Calculated ionisation energy and band gap of films that contain oxygen

The table below lists the ionisation energy and band gap of 6 films that contain oxygen, as calculated with HSEsol in VASP 6.6.1. The crystal structures used here had previously been relaxed with LDA.

```json
[
  {"crystal": "HfTiO4(100)", "crystal structure": "I-4m2", "film": "3.9 Å", "ionisation energy (eV)": 8.34, "band gap (eV)": 5.44},
  {"crystal": "SiO2(001)", "crystal structure": "P4_12_12", "film": "5.2 Å", "ionisation energy (eV)": 8.96, "band gap (eV)": 5.12},
  {"crystal": "Hf3TiO8(010)", "crystal structure": "Immm", "film": "10.0 Å", "ionisation energy (eV)": 8.37, "band gap (eV)": 3.73},
  {"crystal": "ScAlCu2O4(11-20)", "crystal structure": "P-3m1", "film": "7.5 Å", "ionisation energy (eV)": 4.95, "band gap (eV)": 3.02},
  {"crystal": "TaNO(001)", "crystal structure": "P2_1/c", "film": "10.1 Å", "ionisation energy (eV)": 7.73, "band gap (eV)": 2.83},
  {"crystal": "Mg2CdO3(10-10)", "crystal structure": "P-3m1", "film": "10.6 Å", "ionisation energy (eV)": 4.22, "band gap (eV)": 0.45}
]
```

The smallest band gap was calculated for Mg2CdO3(10-10), 0.45 eV, whereas HfTiO4(100) reaches the largest band gap in the set, 5.44 eV. A broad positive relation between band gap and ionisation energy is observed: a larger band gap mostly goes with a higher ionisation energy. This does not hold for HfTiO4(100) compared with SiO2(001). With a larger band gap, 5.44 eV versus 5.12 eV, HfTiO4(100) nonetheless has a lower ionisation energy, 8.34 eV versus 8.96 eV.